Computed work function and density of states near the Fermi level of films that contain platinum

The following table holds the work function and density of states near the Fermi level of 8 films that contain platinum. Each value was obtained from an LDA calculation in GPAW. Before these calculations, the structures were relaxed with PBEsol.

<table>
<tr><th>crystal</th><th>crystal structure</th><th>film</th><th>work function (eV)</th><th>DOS within 0.2 eV of the Fermi level (states/eV per atom)</th></tr>
<tr><td>AlInPt2(110)</td><td>–</td><td>9 Å, In at the surface</td><td>4.31</td><td>0.473</td></tr>
<tr><td>TaPt4Si2Ge(100)</td><td>–</td><td>7 Å, Ta at the surface</td><td>4.67</td><td>0.449</td></tr>
<tr><td>NiPtSi2(100)</td><td>Pmn2_1</td><td>5.2 Å</td><td>4.95</td><td>0.428</td></tr>
<tr><td>Cu3Pt(010)</td><td>C2/m</td><td>8.1 Å</td><td>4.96</td><td>0.325</td></tr>
<tr><td>PtTeSe(11-20)</td><td>P3m1</td><td>9.9 Å</td><td>5.04</td><td>0.319</td></tr>
<tr><td>PtSi(100)</td><td>Pnma</td><td>8.4 Å</td><td>5.18</td><td>0.356</td></tr>
<tr><td>Pt2Mo(001)</td><td>–</td><td>12 Å, Pt at the surface</td><td>5.74</td><td>0.849</td></tr>
<tr><td>Pt2Rh3(111)</td><td>–</td><td>11 Å, Pt at the surface</td><td>5.96</td><td>1.245</td></tr>
</table>

Of all crystals in the table, Pt2Rh3(111) has the highest density of states near the Fermi level, at 1.245 states/eV per atom. The lowest density of states near the Fermi level belongs to PtTeSe(11-20), at 0.319 states/eV per atom. Within this set, knowing the density of states near the Fermi level of a crystal says little about its work function.